**Table of band gap on the k-point mesh and volume per atom for crystals that contain potassium**

This entry covers 14 crystals that contain potassium. Their band gap on the k-point mesh and volume per atom come from PBE+U calculations run in VASP 6.6.1. Zero stands for any gap under 0.1 eV.

| crystal | gap on the k-point mesh (eV) | volume per atom (Å³) |
|---|---|---|
| KNa2Mn2O4 (Cmcm) | 0.3 | 15.9 |
| KBa2V3O9 (P-3m1) | 0.4 | 12.4 |
| KYV2O7 (P4/mmm) | 0.5 | 13.2 |
| KCoAg2O3 (Pnma) | 0.5 | 18.6 |
| Rb2K2V2O5 (P2_1/c) | 1.2 | 18.9 |
| K3Fe2CoF9 (P4/mmm) | 1.2 | 14.5 |
| K3MnPdO4 (Cmcm) | 1.4 | 18.4 |
| KNi2F6 (C2/c) | 1.6 | 14.8 |
| KNa3NiO3 (Cc) | 1.7 | 16.2 |
| K3CoNiO4 (Cmcm) | 2.0 | 16.8 |
| KV2AgO6 (C2/c) | 2.1 | 16.1 |
| K4FeNi3F12 (Cmmm) | 2.8 | 13.8 |
| K2MnCoF6 (P2_1/m) | 3.3 | 14.7 |
| K2CaCo2F8 (R-3m) | 3.4 | 17.2 |

Looking at the volume per atom, KBa2V3O9 is at the low end of the table with 12.4 Å³ and Rb2K2V2O5 at the high end with 18.9 Å³. In this table, the band gap on the k-point mesh and the volume per atom show no clear relation.